### Worked example: density of states near the Fermi level, mean nearest-neighbour distance and density of crystals of space group Immm

The table below lists the density of states near the Fermi level, mean nearest-neighbour distance and density of 12 crystals of space group Immm, all calculated with r2SCAN in the unnamed code.

```
crystal,DOS within 0.2 eV of the Fermi level (states/eV per atom),mean nearest-neighbour distance (Å),density (g/cm³)
AuPd2,1.22,2.81,14.39
WMo3,0.51,2.73,12.47
NiRh2,1.63,2.58,11.52
TaNb2N3,0.44,2.17,10.53
NbMo3,0.47,2.74,9.79
VMo3,0.47,2.69,9.38
TaNbSi2,0.44,2.59,8.77
ThCr2B6,0.32,1.96,7.84
ZrTi2C3,0.13,2.19,5.53
Ca2CuO3,0.11,2.05,4.28
Mg3RuC4,0.35,1.81,4.15
TiSi2,0.41,2.62,4.13
```

The highest density of states near the Fermi level in the table is that of NiRh2, at 1.63 states/eV per atom. At the other end stands Ca2CuO3, with 0.11 states/eV per atom. If we order the crystals by density of states near the Fermi level, the density mostly increases along the list as well. A case that runs against it is TiSi2, whose density of states near the Fermi level of 0.41 states/eV per atom exceeds the 0.13 states/eV per atom of ZrTi2C3, while its density of 4.13 g/cm³ is lower than the value for ZrTi2C3, 5.53 g/cm³.